Crystals that contain copper, formation energy and maximum zone-centre phonon frequency without LO shift

The table below holds the formation energy and maximum zone-centre phonon frequency without LO shift for 6 crystals that contain copper. All values are computed with N12 in VASP.

| crystal | structure | formation energy (eV/atom) | max. phonon at Γ, no LO shift (cm⁻¹) |
|---|---|---|---|
| InCuSe2 | I-42d | −0.38 | 205 |
| NiCuPdSb | Pmmm | −0.29 | 217 |
| BeCu3O4 | P-43m | −0.93 | 763 |
| InNiCuPd | Pmmm | −0.27 | 219 |
| BeCu3Te4 | P-43m | −0.03 | 499 |
| InCuSe2 | P3m1 | −0.32 | 227 |

The maximum zone-centre phonon frequency without LO shift and the formation energy appear unrelated in this set of crystals. I find the highest formation energy for BeCu3Te4 (−0.03 eV/atom) and the lowest formation energy for BeCu3O4 (−0.93 eV/atom).